### Minimum optical phonon frequency and transverse speed of sound: calculated values for crystals that contain niobium

This table gives calculated values of the minimum optical phonon frequency and transverse speed of sound for 14 crystals that contain niobium, obtained with LDA in SIESTA 5.4.2.

```
crystal           structure  min. optical phonon at Γ (cm⁻¹)  transverse speed of sound (km/s)
Nb3W                   P2/m                            138.9                               2.0
TaNbGe2              P4/mmm                            -44.5                               2.5
NbNiPt                 Imm2                            143.6                               2.6
TaNbSi2              P4/mmm                             45.9                               2.9
NbFeSb         half-Heusler                            216.4                               3.2
TaNbP2                 Imm2                            165.2                               3.6
Nb3RuO8                Immm                           -217.4                               3.9
BaNbO3     cubic perovskite                            140.8                               3.9
LiNbO3                  R3c                            153.7                               4.0
BaSrNb2O6            P4/mmm                             88.5                               4.0
ScNbO4                 Cmmm                            -45.4                               4.4
Sr2TiNbO6            P4/mmm                            -69.5                               4.5
NbN                 WC type                            540.8                               5.3
NbVN2                 P-3m1                            249.2                               5.4
```

The minimum optical phonon frequency is highest for NbN (540.8 cm⁻¹) and lowest for Nb3RuO8 (-217.4 cm⁻¹). Here the transverse speed of sound and the minimum optical phonon frequency do not vary together in any recognizable way. Of the crystals in the table, 6 contain oxygen. Their mean minimum optical phonon frequency is 8.4 cm⁻¹, against 181.9 cm⁻¹ for the remaining crystals. In the table, a negative frequency denotes an imaginary frequency. An imaginary frequency shows that the structure is not stable in this form.